### Poisson's ratio, Young's modulus, Debye temperature and density in a set of crystals that contain aluminium

This table reports calculated Poisson's ratio, Young's modulus, Debye temperature and density for 8 crystals that contain aluminium. The calculations were made with SevenNet-l3i5 in SevenNet.

```
crystal                Poisson's ratio  Young's modulus (GPa)  elastic Debye temperature (K)  density (g/cm³)
ScAlInN3 (C2/m)                 0.2950                    217                          572.2            5.652
Al3BP4 (P-43m)                  0.3060                    126                          557.9            2.524
La2ScAlO6 (R-3)                 0.3050                    195                          508.1            5.998
AlGaAsP (I2_12_12_1)            0.2927                     90                          358.9            3.804
LuAl2 (cubic Laves)             0.3059                     97                          295.9            6.521
AlGaCo (half-Heusler)           0.3826                     74                          295.8            5.675
AlGa2In5Sb5P3 (Pm)              0.3075                     51                          211.9            4.968
Al2GaInSe6 (R3)                 0.4104                     30                          171.1            5.163
```

Of the crystals in the table, ScAlInN3 has the highest Young's modulus (217 GPa) and Al2GaInSe6 the lowest (30 GPa). The table shows a general trend of higher Young's moduli in crystals with higher Debye temperatures. Al3BP4 does not fit this tendency: its Debye temperature is higher than that of La2ScAlO6 (557.9 K against 508.1 K), yet its Young's modulus is lower (126 GPa against 195 GPa). Crystals that contain gallium, of which there are 4, average 61 GPa in Young's modulus, while the others average 159 GPa.